The following values of distance to the site's neighbours, maximum gap near the Fermi level and change in volume per atom were computed for 13 point defects in crystals that contain arsenic. All calculations were performed with PBE in VASP.

| crystal | crystal structure | defect | mean distance to neighbours (Å) | max. gap near the Fermi level (eV) | change in volume (%) |
|---|---|---|---|---|---|
| B6As | R-3m | 8.33% C | 1.7892 | 2.45 | −0.8 |
| Ga3AlAs4 | Pm | 8.33% Zn | 2.4700 | 0.48 | −0.3 |
| Ga5AsP4 | Imm2 | 10% Si | 2.3055 | 1.08 | −0.2 |
| AlInAs2 | P-4m2 | 12.5% Si | 2.5338 | 0.25 | −0.2 |
| Ga7AsP6 | Imm2 | Al-doped, cell of 28 atoms | 2.3857 | 1.32 | 0.0 |
| Al4SbAs2P | P3m1 | Ge-doped, cell of 32 atoms | 2.4547 | 0.64 | 0.6 |
| AlAs | zinc blende | Sb-doped, cell of 54 atoms | 2.6216 | 1.44 | 1.0 |
| Ba4MgZnAs4 | I222 | 12.5% Cs | 3.6022 | 0.87 | 1.6 |
| Al3AsP2 | C222 | 25% Se | 2.5582 | 1.23 | 1.6 |
| Al5As4P | Imm2 | Sn-doped, cell of 30 atoms | 2.6272 | 0.84 | 1.9 |
| K5Sr2As3 | I4/mmm | Te-doped, cell of 30 atoms | 3.8267 | 0.30 | 2.1 |
| Al3Ga3AsP5 | Cm | Sn-doped, cell of 24 atoms | 2.5776 | 1.22 | 2.5 |
| AlGa2As3 | Imm2 | Sn-doped, cell of 30 atoms | 2.6803 | 0.45 | 2.8 |

At one end of the range lies Sn-doped AlGa2As3, whose change in volume per atom of 2.8 % is the largest in the table. At the other end lies B6As with 8.33% C, with −0.8 %. The distance to the site's neighbours and the change in volume per atom are seen to rise together in most cases, so that crystals with a larger distance to the site's neighbours tend to show a larger change in volume per atom.

If Ba4MgZnAs4 with 12.5% Cs is compared with Sn-doped Al3Ga3AsP5, the tendency is seen to be reversed. The distance to the site's neighbours of Ba4MgZnAs4 with 12.5% Cs (3.6022 Å) is larger than that of Sn-doped Al3Ga3AsP5 (2.5776 Å), whereas its change in volume per atom (1.6 %) is smaller than that of Sn-doped Al3Ga3AsP5 (2.5 %). If AlInAs2 with 12.5% Si is compared with Al3AsP2 with 25% Se, the values of distance to the site's neighbours, 2.5338 Å and 2.5582 Å, are seen to be close, while those of change in volume per atom, −0.2 % and 1.6 %, are not.